### Notes on crystals that contain chromium: elastic constant C13, bulk modulus and elastic constant C33

The following 20 crystals that contain chromium were calculated with PET-OMat-S. The program was UPET 0.3.1. The table shows their elastic constant C13, bulk modulus and elastic constant C33.

```
crystal     structure  C13 (GPa)  bulk modulus (GPa)  C33 (GPa)
V3CrTe6           R-3         32               47.20      64.01
Ba2CeCrS6      P4/mmm         25               52.10     117.83
CrSn2          P6_222         66               72.19     143.96
TaCrAl10         P312         61               99.18     201.48
CrIn2FeCu4       R-3m         62              107.54     201.93
Cr3Fe3Pb2       P-6m2         53              100.52     207.64
CrH2         fluorite        135              158.49     211.09
Cr3PO7            R3m        120              143.45     251.54
Li2Cr3SeO8       R-3m         65              116.98     260.05
ZrCr3B2        P6/mmm        197              231.61     326.05
Nb2Cr2SiC3       P3m1        156              209.41     328.25
Nb3CrN4          R-3m        226              273.87     329.09
CrFePt2        P4/mmm        118              164.86     354.25
HfCr4C5          R-3m        169              230.49     356.72
Cr3P            I-42m        145              221.74     368.65
Hf2Cr3N5       I4/mmm        100              200.49     416.74
MgCrN2       P6_3/mmc         74              240.42     507.66
NbCrN2          P-6m2        127              263.58     670.63
Ta2CrCN2        P-6m2        147              277.22     684.08
CrWMo2N4         P3m1        155              295.27     699.11
```

Crystals with a higher bulk modulus tend to have a higher elastic constant C13 as well. The rule is not strict. Not every pair follows this. MgCrN2 has a bulk modulus of 240.42 GPa, and CrH2 one of 158.49 GPa. The elastic constant C13 of MgCrN2 is lower, however, at 74 GPa compared with 135 GPa. On average, the elastic constant C13 is 170 GPa for the 3 crystals that contain niobium, and 101 GPa for the rest. The elastic constant C13 reaches its maximum for Nb3CrN4 and its minimum for Ba2CeCrS6. The two values are 226 GPa and 25 GPa.